# Table of substitution energy and maximum gap near the Fermi level for point defects in crystals that contain lithium

Using PBE in ABINIT, we calculate the substitution energy and maximum gap near the Fermi level for each of 11 point defects in crystals that contain lithium. The table shows the values.

```
crystal     crystal structure                                                              defect  substitution energy (eV)  max. gap near the Fermi level (eV)
NaLiCl2O8                Amm2                                           S-doped, cell of 24 atoms                    −5.087                               5.449
LiPSe2                     Cc  I-doped, +2.4% biaxial strain in the (100) plane, cell of 32 atoms                     0.697                               0.343
LiH                 rock salt                                          Na-doped, cell of 54 atoms                     0.937                               3.092
LiSnCl3                   R3c                                          Mg-doped, cell of 30 atoms                     1.262                               2.457
Ba2NaLiH6               Fm-3m                                          Cd-doped, cell of 40 atoms                     1.489                               2.115
LiAgF2                  I-42d                                          Zn-doped, cell of 32 atoms                     2.251                               1.255
SrLi4S2Br2             P4/mmm                                          Hg-doped, cell of 36 atoms                     2.751                               1.268
LiScS2                   R-3m                                           P-doped, cell of 28 atoms                     3.025                               1.277
LiO                  P6_3/mmc                                           N-doped, cell of 32 atoms                     3.272                               0.652
Li2Si2O5                 Ccc2                                           B-doped, cell of 36 atoms                     3.627                               4.905
LiSi2N3                Cmc2_1                                          Sb-doped, cell of 36 atoms                     6.562                               1.895
```

S-doped NaLiCl2O8 has the largest maximum gap near the Fermi level in the table, 5.449 eV, and I-doped LiPSe2 has the smallest maximum gap near the Fermi level, 0.343 eV. In this table, substitution energy and maximum gap near the Fermi level show no clear relation. The mean maximum gap near the Fermi level comes to 3.669 eV for the 3 crystals that contain oxygen and to 1.713 eV for the others. The defects carry no charge, and the energies assume exchange of atoms with the pure elements.